Listed here are 7 films that contain gallium and their electron affinity, ionisation energy and band gap, each value calculated by the unnamed code with HSE06.

```
crystal            crystal structure    film  electron affinity (eV)  ionisation energy (eV)  band gap (eV)
RbGaSbH(11-20)                  P3m1  10.9 Å                     2.3                   4.299            2.0
Al2Ga3SbP4(11-20)                R3m   7.9 Å                     4.0                   5.506            1.5
GaAlAs2(110)                   I-42d  14.0 Å                     4.1                   5.574            1.4
GaBiO3(001)                     Pcca   5.0 Å                     2.3                   5.928            3.6
GaAg2BS4(100)                    I-4   8.2 Å                     3.7                   6.406            2.7
Ga2O3(010)                      Pbcn   5.0 Å                     4.6                   7.550            2.9
NbGaO4(001)                     P2/c   4.9 Å                     3.8                   8.119            4.3
```

On the whole, ionisation energy follows band gap: the larger the band gap, the higher the ionisation energy, with exceptions. RbGaSbH(11-20) and GaAlAs2(110) go against this: RbGaSbH(11-20) has the larger band gap (2.0 eV against 1.4 eV) but the lower ionisation energy (4.299 eV against 5.574 eV). Ionisation energy spans from 4.299 eV for RbGaSbH(11-20) to 8.119 eV for NbGaO4(001).